# Single layers that contain iodine: density of states near the Fermi level, energy above the bulk and net spin moment per atom

Using VASP, the density of states near the Fermi level, energy above the bulk and net spin moment per atom were calculated at the rev-vdW-DF2 level for 7 single layers that contain iodine, and the values are summarised in the following table.

| crystal | DOS within 0.2 eV of the Fermi level (states/eV per atom) | energy above the bulk (J/m²) | net moment per atom (μB) |
|---|---|---|---|
| FeCuI4 | 1.028 | 0.247 | 0.759 |
| CoI2 | 0.864 | 0.292 | 0.333 |
| Fe2AsI | 0.687 | 0.580 | 1.218 |
| FeI2 | 1.105 | 0.248 | 1.333 |
| LiFeI4 | 0.924 | 0.254 | 0.737 |
| CrPI | 0.646 | 0.440 | 0.667 |
| CoNiI4 | 0.625 | 0.269 | 0.485 |

Values of the density of states near the Fermi level range from 0.625 states/eV per atom for CoNiI4 to 1.105 states/eV per atom for FeI2. Crystals with a higher energy above the bulk generally have a lower density of states near the Fermi level.

Fe2AsI and CoNiI4 depart from this pattern: with 0.580 J/m² against 0.269 J/m², Fe2AsI has the higher energy above the bulk, yet its density of states near the Fermi level of 0.687 states/eV per atom is higher than the 0.625 states/eV per atom found for CoNiI4. Of the crystals in the table, 4 contain iron. Their mean density of states near the Fermi level is 0.936 states/eV per atom, whereas the remaining crystals average 0.712 states/eV per atom.